## Results for crystals of space group Cm that contain oxygen: band gaps

We calculate band gaps for 12 crystals of space group Cm that contain oxygen with PBE+D3(BJ), running CP2K 2026.2, and list the results below. Before these calculations, another method, PBEsol, relaxes the crystal structures. We take the mean atomic mass from the formula, not from the calculations. PBE+D3(BJ) usually gives band gaps smaller than those measured.

```
crystal,band gap (eV),mean atomic mass (u)
In2SiGeO7,2.472,40
AlGa3O6,2.676,33
MgZn2Cd2O5,0.518,46
GaInO3,1.451,47
Na3CuH4O4,0.000,17
Al2GaInO6,2.838,33
Na3AuH4O4,0.159,28
Ga3InO6,1.686,42
MgZn3CdO5,0.789,41
Na3AgH4O4,1.051,20
Mg2GeTe2O2,0.000,58
MgCd4O5,0.182,55
```

The band gap does not follow the mean atomic mass in any clear way here. Down one group of the periodic table the band gap follows no single direction: Na3CuH4O4 0.000 eV, Na3AgH4O4 1.051 eV, Na3AuH4O4 0.159 eV.